## Crystals that contain sodium: minimum optical phonon frequency, maximum zone-centre phonon frequency without LO shift and density of states near the Fermi level

Calculated values of the minimum optical phonon frequency, maximum zone-centre phonon frequency without LO shift and density of states near the Fermi level for 13 crystals that contain sodium are collected in the table. The calculations used PBEsol in VASP 6.6.1.

| crystal | min. optical phonon at Γ (cm⁻¹) | max. phonon at Γ, no LO shift (cm⁻¹) | DOS within 0.2 eV of the Fermi level (states/eV per atom) |
|---|---|---|---|
| NaLi2Pb (Heusler) | 132.80 | 277.4 | 0.420 |
| Na2InSn (F-43m) | 82.55 | 165.6 | 0.592 |
| Na3N (ReO3 type) | 96.72 | 382.0 | 0.700 |
| Na2LiPb (F-43m) | 104.22 | 228.7 | 0.521 |
| NaAs (P4/mmm) | 138.28 | 220.3 | 0.293 |
| NaZnO4 (P2/m) | 97.00 | 1044.4 | 0.742 |
| NaCd3 (Cu3Au type) | 71.00 | 190.6 | 0.355 |
| Na2CdPb (F-43m) | 81.58 | 170.8 | 0.184 |
| NaTi2SbC (P4/mmm) | 44.20 | 555.9 | 0.818 |
| NaAg2 (cubic Laves) | 64.58 | 221.4 | 0.270 |
| NaSe3N (R-3c) | -76.82 | 690.1 | 0.715 |
| BaNaZr2O6 (P4/mmm) | -50.32 | 748.0 | 0.593 |
| Na2OsBr6 (Fm-3m) | -67.76 | 233.1 | 0.486 |

Of all the crystals listed, NaTi2SbC has the highest density of states near the Fermi level (0.818 states/eV per atom) and Na2CdPb the lowest (0.184 states/eV per atom). On the whole, the density of states near the Fermi level is higher where the maximum zone-centre phonon frequency without LO shift is higher. Compare NaAg2 with Na2InSn. The maximum zone-centre phonon frequency without LO shift of NaAg2 is higher (221.4 cm⁻¹ against 165.6 cm⁻¹), while its density of states near the Fermi level is lower (0.270 states/eV per atom against 0.592 states/eV per atom). Splitting the table, the 3 crystals that contain lead give a mean density of states near the Fermi level of 0.375 states/eV per atom and the remaining ones 0.556 states/eV per atom.

A reminder for the table of phonon frequencies: imaginary frequencies are written as negative numbers, and their presence means the structure is unstable in this form.